### Table of minimum direct gaps: crystals of space group Pm

Below are 9 crystals of space group Pm. Their minimum direct gaps come from HSE06@PBE calculations run in GPAW 26.7.0. These values rest on structures relaxed earlier with PBE+D3(BJ). Mean atomic masses are given for comparison. They follow from the formula and are not an output of the calculations.

\begin{tabular}{lrr}
\hline
crystal & minimum direct gap (eV) & mean atomic mass (u) \\
\hline
Bi2Sb2Te5Se & 0.448 & 137.8 \\
ZrPtP2Br2 & 0.521 & 84.7 \\
Sb2As2Te3Se3 & 0.623 & 101.3 \\
NbAlAs2Br2 & 1.153 & 71.6 \\
Mo4Te3S5 & 1.491 & 77.2 \\
Sn4Se3S5 & 1.493 & 72.7 \\
Mo4Se5S3 & 1.604 & 72.9 \\
Mo4Se3S5 & 1.666 & 65.1 \\
ZnSnF6 & 4.087 & 37.3 \\
\hline
\end{tabular}

No crystal here has a minimum direct gap above that of ZnSnF6, which is 4.087 eV, and none has one below that of Bi2Sb2Te5Se, which is 0.448 eV. In most cases a crystal whose mean atomic mass is higher than another's has a minimum direct gap that is smaller. One case against the tendency: Mo4Se5S3 has a mean atomic mass of 72.9 u and NbAlAs2Br2 one of 71.6 u, but the minimum direct gap of Mo4Se5S3 (1.604 eV) is larger than that of NbAlAs2Br2 (1.153 eV).